For 14 crystals with the zinc-blende structure, the maximum zone-centre phonon frequency without LO shift, lattice parameter a and density were calculated with rev-vdW-DF2, using CP2K. The results are gathered in the table below. The mean atomic mass in the table is not a result of the calculations. It follows directly from the formula.

| crystal | max. phonon at Γ, no LO shift (cm⁻¹) | mean atomic mass (u) | a (Å) | density (g/cm³) |
|---|---|---|---|---|
| NbGe | 250.1 | 83 | 5.8651 | 5.450 |
| GaAs | 241.3 | 72 | 5.7541 | 5.043 |
| InAs | 202.7 | 95 | 6.1894 | 5.315 |
| HfC | 554.1 | 95 | 4.9948 | 10.155 |
| BAs | 677.8 | 43 | 4.8100 | 5.117 |
| TiGe | 247.1 | 60 | 5.8411 | 4.016 |
| SiC | 777.4 | 20 | 4.3686 | 3.194 |
| SiGe | 396.4 | 50 | 5.6042 | 3.801 |
| CuBr | 126.3 | 72 | 5.6898 | 5.173 |
| HfGe | 199.5 | 126 | 6.0864 | 7.398 |
| SiSn | 333.1 | 73 | 6.0828 | 4.332 |
| AlAs | 349.8 | 51 | 5.7280 | 3.602 |
| HgTe | 104.2 | 164 | 6.6688 | 7.350 |
| GePb | 168.5 | 140 | 6.4705 | 6.861 |

Of all the crystals listed, SiC has the highest maximum zone-centre phonon frequency without LO shift, at 777.4 cm⁻¹. The lowest maximum zone-centre phonon frequency without LO shift belongs to HgTe, at 104.2 cm⁻¹. There is a tendency in the table for the maximum zone-centre phonon frequency without LO shift to be lower where the lattice parameter a is larger. An exception is SiSn. Its lattice parameter a (6.0828 Å) is larger than that of CuBr (5.6898 Å), while its maximum zone-centre phonon frequency without LO shift (333.1 cm⁻¹) is higher than that of CuBr (126.3 cm⁻¹). Among the crystals, 3 contain silicon. Their mean maximum zone-centre phonon frequency without LO shift is 502.3 cm⁻¹, against 283.8 cm⁻¹ for the other crystals. The series BAs 677.8 cm⁻¹, AlAs 349.8 cm⁻¹, GaAs 241.3 cm⁻¹, InAs 202.7 cm⁻¹ differs in a single element, taken further down the same group each time. Along it the maximum zone-centre phonon frequency without LO shift drops at every step.